The table holds calculated net spin moments per atom of 8 crystals that contain nickel. Method: LDA. Program: FLEUR. The crystal structures were relaxed beforehand with PBEsol, a different method. The mean atomic mass comes from the formula, not from the calculations.

| crystal | mean atomic mass (u) | net moment per atom (μB) |
|---|---|---|
| NiO (rock salt) | 37.35 | 0.0 |
| CoNiPt2 (Cmmm) | 126.95 | 0.0 |
| YNi5 (P6/mmm) | 63.73 | 0.0 |
| CoNi5Cu2 (Pm) | 59.94 | 0.5 |
| Co2NiCu (P4/mmm) | 60.03 | 0.9 |
| Fe2Ni5Pt (Cmmm) | 75.03 | 1.1 |
| MnFe5Ni6 (P4/mmm) | 57.19 | 1.3 |
| Mn2NiCuSb2 (R3m) | 79.27 | 1.4 |

Sorting by mean atomic mass gives no clear order in the net spin moment per atom.